# Films that contain oxygen: band gap and electron affinity

Band gap and electron affinity of 13 films that contain oxygen, from RPBE calculations in SIESTA 5.4.2. Crystal structures relaxed with PBEsol before these calculations.

```
crystal           crystal structure    film  band gap (eV)  electron affinity (eV)
LaLuY2O6(11-20)                P3m1   5.5 Å            3.1                     0.6
LaMg2TaO6(11-20)                R-3  11.1 Å            3.9                     1.5
NbGaO4(010)                    Cmmm  10.0 Å            1.7                     5.3
Ga2O3(100)                     C2/m  17.9 Å            2.3                     4.5
NbVO5(010)                       Cm   9.3 Å            1.7                     4.7
GeSnO4(001)                  P2_1/c   4.9 Å            1.1                     6.0
ZrHfO4(110)                  I4_1/a   5.4 Å            2.9                     2.1
LaCuSeO(100)                 P4/nmm   4.0 Å            1.3                     2.4
SiO2(100)                      P2_1   4.4 Å            5.8                     2.5
KBrO4(001)                   I4_1/a   6.5 Å            3.4                     3.7
TiGeO4(100)                    Cmmm  12.8 Å            1.6                     5.8
HfO2(001)                    rutile  11.2 Å            3.6                     1.4
ZrO2(100)                  P4_2/nmc   9.0 Å            3.0                     1.7
```

Mostly, a crystal with a larger band gap has a smaller electron affinity. An exception is SiO2(100): its band gap is larger than that of LaLuY2O6(11-20) (5.8 eV against 3.1 eV), yet its electron affinity is larger (2.5 eV against 0.6 eV).